The calculations cover 6 crystals of space group I-4m2 that contain phosphorus. They were run with r2SCAN in the unnamed plane-wave code. The table collects the resulting Debye temperature and effective hole mass.

```
crystal    elastic Debye temperature (K)  hole mass (mₑ)
Sc2AsPO8                          664.34           2.966
AlGa2P3                           479.87           0.272
Al3As2P                           446.74           0.298
Ga2CuPS2                          395.31           0.406
Ga2CuPSe2                         328.21           0.246
In3AsP2                           282.89           0.120
```

The effective hole mass and the Debye temperature tend to go together. A larger effective hole mass mostly comes with a higher Debye temperature. Compare Ga2CuPS2 with AlGa2P3. The effective hole mass of Ga2CuPS2 is larger, 0.406 mₑ against 0.272 mₑ. But the Debye temperature of Ga2CuPS2 is lower, 395.31 K against 479.87 K.